# A survey of formation energy and volume per atom in crystals that contain copper

For 10 crystals that contain copper we collect here the formation energy and volume per atom, obtained from calculations with r2SCAN in the unnamed plane-wave code. The mean atomic mass is not a result of the calculations. It follows directly from the chemical formula.

```
crystal,structure,formation energy (eV/atom),mean atomic mass (u),volume per atom (Å³)
ZnCu2PbSe4,I-42m,-0.412,89.44,23.917
Al8NiCuMo2,P4/mmm,-0.265,44.17,17.299
Al3Cu2Ag,P4/mmm,-0.102,52.65,14.214
Al6Cu5Ir,Pmmm,-0.355,55.99,12.994
RbCuAgBr4,P4/nmm,-0.838,82.36,35.045
VCu3O4,I-42m,-1.341,38.20,11.474
BaCu4Pb3Te8,I4mm,-0.412,127.12,29.883
TiCu,R-3m,0.149,55.71,14.222
GaCu2,I4/mmm,-0.067,65.61,12.513
TiNbCu2,P-6m2,0.209,66.97,14.678
```

As a rule, crystals with a higher mean atomic mass also tend to have a larger volume per atom, though the tendency is not strict. A counterexample is provided by GaCu2 and Al8NiCuMo2. With a mean atomic mass of 65.61 u, GaCu2 lies above Al8NiCuMo2 at 44.17 u, but its volume per atom, at 12.513 Å³, is smaller than the 17.299 Å³ found for Al8NiCuMo2. The volume per atom spans a range from 11.474 Å³ for VCu3O4 to 35.045 Å³ for RbCuAgBr4.